Comparison of ionisation energy, band gap and electron affinity across sheets that contain selenium

The table below lists the ionisation energy, band gap and electron affinity of 11 sheets that contain selenium, as calculated with LAK in VASP 6.6.1. All structures used here had been relaxed beforehand, with PBE.

```
crystal     ionisation energy (eV)  band gap (eV)  electron affinity (eV)
Bi3Sb3Se8S                    5.76          1.085                     4.7
BiSbTeSe2                     5.76          1.155                     4.6
InSe                          6.28          2.067                     4.2
Sb2Se3                        5.29          1.141                     4.1
GaSe                          6.16          2.612                     3.5
InSbSe3                       5.47          0.446                     5.0
Sc4Se3O3                      5.84          1.272                     4.6
AlSe                          6.18          2.654                     3.5
InBiTeSe2                     6.17          0.217                     5.9
Sc4Te3Se3                     5.83          1.147                     4.7
BiSbSeS2                      5.95          1.112                     4.8
```

Crystals with a larger band gap are generally found to have a smaller electron affinity, although the trend is not followed in every case. Exceptions do occur. For Sc4Se3O3, a band gap of 1.272 eV is found together with an electron affinity of 4.6 eV, and for Sb2Se3, a band gap of 1.141 eV together with an electron affinity of 4.1 eV. Thus Sc4Se3O3 has the larger band gap, but its electron affinity is larger. Averaged over the 4 crystals that contain bismuth, the electron affinity comes to 5.0 eV, against 4.2 eV for the crystals that do not.